Films that contain antimony compared by work function and density of states near the Fermi level

For a first look at films that contain antimony, the table shows the work function and density of states near the Fermi level of 9 of them, as calculated with LDA in GPAW. Before these calculations, the crystal structures had been relaxed with a different method, PBEsol.

```
crystal         crystal structure                     film  work function (eV)  DOS within 0.2 eV of the Fermi level (states/eV per atom)
Pb3Sb2(0001)                    –  15 Å, Sb at the surface                4.75                                                       0.63
CuAuSb(010)                  Pmm2                    6.3 Å                4.71                                                       0.45
InAu2Sb(100)                 Pmmn                    6.6 Å                4.70                                                       0.37
Cu6SnSb(0001)                   –   8 Å, Sb at the surface                4.68                                                       0.37
Os3Bi2Sb4(100)                  –   9 Å, Bi at the surface                4.62                                                       0.72
BaRu2SbAs(101)                  –   8 Å, Sb at the surface                4.62                                                       1.01
InSb(100)                   I-4m2                   14.5 Å                4.45                                                       0.47
LuScSb(101)                     –   7 Å, Lu at the surface                3.37                                                       1.68
Sc2Sb(101)                      –   7 Å, Sc at the surface                2.90                                                       1.32
```

The work function runs from 2.90 eV for Sc2Sb(101) up to 4.75 eV for Pb3Sb2(0001). There is a tendency here: a higher density of states near the Fermi level usually goes along with a smaller work function. Pb3Sb2(0001) and Cu6SnSb(0001) go against this. With 0.63 states/eV per atom, Pb3Sb2(0001) has the higher density of states near the Fermi level (for Cu6SnSb(0001) it is 0.37 states/eV per atom), but the work function of Pb3Sb2(0001), 4.75 eV, is larger than that of Cu6SnSb(0001), 4.68 eV.